### Band gaps of crystals that contain selenium

In this exercise we look at 11 crystals that contain selenium. Their band gaps were calculated with PBE0@PBE, using GPAW, and are listed in the table. Before these calculations, the structures had been relaxed with another method, PBE. Only the formula is needed for the mean atomic mass, so it does not depend on the calculations.

\begin{tabular}{lrrr}
\hline
crystal & structure & mean atomic mass (u) & band gap (eV) \\
\hline
MgPbTeSe & P3m1 & 109.5 & 1.98 \\
Cd2PbSe2S & P-3m1 & 103.7 & 1.36 \\
ZnCd2HgSe4 & Cm & 100.8 & 1.51 \\
Ba2LaNbSe6 & C2/m & 98.0 & 2.06 \\
BaMgTeSe & R3m & 92.1 & 3.10 \\
Mg3Cd3Se5S & P31m & 69.8 & 2.84 \\
AlGaSe3 & C2/m & 66.7 & 1.56 \\
MgCdSeS & Pmm2 & 61.9 & 3.14 \\
Zn2SeS & Pmc2\_1 & 60.4 & 3.34 \\
Na3PSe4 & P-42\_1c & 52.0 & 2.74 \\
Mg2Se3C2O3 & C2 & 35.8 & 4.13 \\
\hline
\end{tabular}

On the whole, the mean atomic mass is lower where the band gap is larger. Against this tendency, MgPbTeSe has a larger band gap than ZnCd2HgSe4 (1.98 eV against 1.51 eV) and still a higher mean atomic mass (109.5 u against 100.8 u). The 5 crystals that contain magnesium have a mean band gap of 3.04 eV. For the others, the mean is 2.10 eV. Mg2Se3C2O3 has the largest band gap in the table, 4.13 eV, and Cd2PbSe2S the smallest, 1.36 eV.